## Density of states near the Fermi level, volume per atom and Fermi velocity of crystals that contain niobium

Using VASP and PBE+D3(BJ), the density of states near the Fermi level, volume per atom and Fermi velocity were calculated for 8 crystals that contain niobium, as listed in the table below.

\begin{tabular}{lrrrr}
\hline
crystal & structure & DOS within 0.2 eV of the Fermi level (states/eV per atom) & volume per atom (Å³) & mean Fermi velocity (×10⁵ m/s) \\
\hline
NbPBr & P3m1 & 0.88 & 20.032 & 3.0 \\
NbO2 & R-3m & 0.86 & 11.754 & 2.7 \\
NbPCl & R3m & 0.83 & 20.401 & 2.7 \\
NbO2 & R3m & 0.77 & 12.270 & 2.2 \\
NbPCl & P3m1 & 0.76 & 18.783 & 3.2 \\
NbSe2 & R-3m & 0.59 & 21.305 & 4.7 \\
NbBiCl & P3m1 & 0.56 & 22.669 & 4.3 \\
NbSbCl & P3m1 & 0.53 & 21.562 & 4.2 \\
\hline
\end{tabular}

The volume per atom mostly rises along with the Fermi velocity. NbPCl (P3m1) does not fit this tendency. Its Fermi velocity is higher than that of NbPCl (R3m) (3.2 ×10⁵ m/s against 2.7 ×10⁵ m/s), yet its volume per atom is smaller (18.783 Å³ against 20.401 Å³).

The volume per atom ranges from 11.754 Å³ for NbO2 (R-3m) up to 22.669 Å³ for NbBiCl. Splitting the table helps here: 4 crystals contain chlorine, with a mean volume per atom of 20.854 Å³, against 16.340 Å³ for the others.